The following table gives calculated values for the density of states near the Fermi level and work function of 13 films that contain tantalum. All values come from LDA calculations performed in GPAW. The atomic positions and cell shapes had been optimized beforehand with PBEsol.

| crystal | crystal structure | film | DOS within 0.2 eV of the Fermi level (states/eV per atom) | work function (eV) |
|---|---|---|---|---|
| TiTaAl4(010) | Amm2 | 5.9 Å | 0.61 | 4.473 |
| TaW6(001) | C2/m | 7.0 Å | 0.79 | 4.333 |
| TiTa2W3(100) | – | 10 Å, Ti at the surface | 1.23 | 4.002 |
| HfTa3(010) | Cmmm | 7.1 Å | 1.57 | 4.776 |
| TaSi2(0001) | P6_422 | 6.6 Å | 0.83 | 4.426 |
| TaNbMo2(110) | Heusler | 9.0 Å | 0.93 | 4.748 |
| TaW2Mo(010) | – | 9 Å, Ta at the surface | 0.70 | 5.027 |
| TaNb3N4(100) | Imm2 | 4.4 Å | 0.80 | 4.180 |
| Ta2C(11-20) | – | 8 Å, Ta at the surface | 0.83 | 4.167 |
| TaW(100) | – | 10 Å, Ta at the surface | 1.24 | 4.271 |
| TaPt4Si2Ge(100) | – | 7 Å, Ta at the surface | 0.45 | 4.665 |
| TaWMo(010) | – | 9 Å, Ta at the surface | 0.67 | 5.009 |
| Ta2In3(110) | – | 13 Å, Ta at the surface | 1.68 | 4.961 |

The values of the density of states near the Fermi level and the work function vary independently of each other in this table, as far as can be seen.